**Volume per atom and density for crystals that contain molybdenum**

Calculations with PET-MAD-S 1.6+D3(BJ) in UPET supplied the volume per atom and density shown here for 11 crystals that contain molybdenum. Mean atomic mass is not a calculated result but follows from the chemical formula.

| crystal | volume per atom (Å³) | mean atomic mass (u) | density (g/cm³) |
|---|---|---|---|
| Mo4SeS7 (Cm) | 18.2 | 57.27 | 5.2 |
| Mo2SeS3 (C2/m) | 18.6 | 61.18 | 5.5 |
| Mo2SeS3 (P2/m) | 18.5 | 61.18 | 5.5 |
| WMoS4 (Cm) | 17.8 | 68.01 | 6.4 |
| WMoS4 (P-3m1) | 17.9 | 68.01 | 6.3 |
| WMoSeS3 (P3m1) | 18.5 | 75.82 | 6.8 |
| Mo2Se3S (P-6m2) | 19.9 | 76.81 | 6.4 |
| Mo2Se3S (Cm) | 20.0 | 76.81 | 6.4 |
| WMo3Se7S (Cm) | 20.4 | 88.05 | 7.2 |
| WMoSe4 (Pmmn) | 20.8 | 99.28 | 7.9 |
| MoTeSe (P-3m1) | 23.0 | 100.84 | 7.3 |

Values of volume per atom range from 17.8 Å³ for WMoS4 (Cm) up to 23.0 Å³ for MoTeSe. In general, a larger volume per atom goes with a higher mean atomic mass in this table. Consider Mo4SeS7 and WMoS4 (Cm). Although the volume per atom of Mo4SeS7 is larger (18.2 Å³ against 17.8 Å³), its mean atomic mass is lower: 57.27 u against 68.01 u.